We start from a table of 12 crystals of two elements. The columns give the volume per atom, Fermi velocity and density of states near the Fermi level, which were obtained from r2SCAN calculations run in VASP. The mean atomic mass is not a result of the calculations. It follows directly from the chemical formula.

| crystal | structure | volume per atom (Å³) | mean atomic mass (u) | mean Fermi velocity (×10⁵ m/s) | DOS within 0.2 eV of the Fermi level (states/eV per atom) |
|---|---|---|---|---|---|
| RhPb | CsCl type | 18.778 | 155.06 | 3.65 | 1.13 |
| HfNb3 | P-6m2 | 19.300 | 114.30 | 3.84 | 1.29 |
| TaS | WC type | 15.377 | 106.50 | 6.65 | 0.58 |
| FePd | R-3m | 13.769 | 81.13 | 3.94 | 0.85 |
| Pd2Si | antifluorite | 15.363 | 80.31 | 5.92 | 0.57 |
| TaAl2 | fluorite | 20.191 | 78.30 | 3.82 | 0.95 |
| CoNi3 | R-3m | 10.564 | 58.75 | 3.42 | 1.07 |
| RbO2 | I4/mmm | 19.164 | 39.16 | 1.02 | 1.91 |
| Ti2N | R-3m | 12.507 | 36.58 | 3.05 | 0.81 |
| TiAl3 | Cu3Au type | 15.455 | 32.20 | 5.46 | 0.54 |
| VC | WC type | 9.292 | 31.48 | 3.70 | 0.35 |
| ScC2 | P6/mmm | 8.424 | 22.99 | 6.72 | 0.33 |

Comparing the columns, crystals with a larger volume per atom mostly have a higher density of states near the Fermi level as well. A departure from this is found for TiAl3 and CoNi3. Although the volume per atom of TiAl3 is larger (15.455 Å³ versus 10.564 Å³), its density of states near the Fermi level is lower (0.54 states/eV per atom versus 1.07 states/eV per atom). Of all the crystals listed, TaAl2 has the largest volume per atom, 20.191 Å³, while ScC2 has the smallest, 8.424 Å³.